This table gives density of states near the Fermi level, c-axis Drude plasma energy, c-axis product of resistivity and mean free path and basal-plane phonon-limited resistivity at 300 K for 6 crystals that contain nitrogen. None of these values are measured. They come from r2SCAN calculations carried out in the unnamed plane-wave code.

```
crystal  structure  DOS within 0.2 eV of the Fermi level (states/eV per atom)  c-axis Drude plasma energy (eV)  c-axis product of resistivity and mean free path (×10⁻¹⁶ Ω m²)  basal-plane phonon-limited resistivity at 300 K (μΩ cm)
Hf3CN2       P-3m1                                                      0.259                             7.26                                                           9.393                                                       14
Zr3CN2       P-3m1                                                      0.294                             6.98                                                           9.244                                                       16
Ti3CN2       P-3m1                                                      0.374                             6.54                                                           7.805                                                       18
TiN      NiAs type                                                      0.380                             6.18                                                           6.218                                                       29
TiVN        P4/nmm                                                      0.449                             3.91                                                          16.965                                                       14
TiN       P6_3/mmc                                                      0.487                             6.28                                                           7.157                                                       24
```

The density of states near the Fermi level is highest for TiN (P6_3/mmc) (0.487 states/eV per atom) and lowest for Hf3CN2 (0.259 states/eV per atom). Crystals with a higher c-axis Drude plasma energy mostly have a lower density of states near the Fermi level, though this is a tendency and not a strict rule. Compare TiN (P6_3/mmc) with TiN (NiAs type). Although TiN (P6_3/mmc) has the higher c-axis Drude plasma energy (6.28 eV versus 6.18 eV), its density of states near the Fermi level of 0.487 states/eV per atom is higher than the 0.380 states/eV per atom of TiN (NiAs type).